### Computed distance to the site's neighbours and maximum gap near the Fermi level of mercury-doped crystals that contain phosphorus

Each row holds one of 16 mercury-doped crystals that contain phosphorus. The columns give distance to the site's neighbours and maximum gap near the Fermi level. The values come from calculations with r2SCAN in VASP.

| crystal | crystal structure | defect | mean distance to neighbours (Å) | max. gap near the Fermi level (eV) |
|---|---|---|---|---|
| MgSnP2S6 | – | Hg-doped, sheet, cell of 30 atoms | 2.5022 | 1.567 |
| AlGaAsP | Pmm2 | Hg-doped, cell of 32 atoms | 2.5521 | 1.375 |
| AlInAsP | Pmm2 | Hg-doped, cell of 32 atoms | 2.5914 | 1.403 |
| BPO4 | I-4 | Hg-doped, cell of 48 atoms | 2.1091 | 4.403 |
| AlGa2InP4 | P-42m | Hg-doped, cell of 32 atoms | 2.5331 | 1.598 |
| BP | zinc blende | Hg-doped, cell of 54 atoms | 2.3064 | 0.668 |
| Al5B2P7 | Imm2 | Hg-doped, cell of 28 atoms | 2.4995 | 0.674 |
| CdP2 | Pna2_1 | Hg-doped, cell of 24 atoms | 2.5898 | 1.604 |
| BPS4 | I-4 | Hg-doped, cell of 30 atoms | 2.4753 | 2.694 |
| B6P5N | Cm | Hg-doped, cell of 48 atoms | 2.1983 | 1.268 |
| AlIn3P4 | P-43m | Hg-doped, cell of 32 atoms | 2.5514 | 1.392 |
| GaAlP2 | P-4m2 | Hg-doped, cell of 32 atoms | 2.5157 | 1.772 |
| GaBPN | Pmn2_1 | Hg-doped, cell of 32 atoms | 2.2179 | 0.724 |
| InP | zinc blende | Hg-doped, cell of 32 atoms | 2.5526 | 0.924 |
| AuPS4 | I-4 | Hg-doped, cell of 24 atoms | 2.5651 | 1.025 |
| AlGaIn2P4 | P-4m2 | Hg-doped, cell of 32 atoms | 2.5415 | 1.468 |

No clear link between the maximum gap near the Fermi level and the distance to the site's neighbours appears in these data. The 6 crystals that contain boron have a mean distance to the site's neighbours of 2.3011 Å. For the others the mean is 2.5495 Å.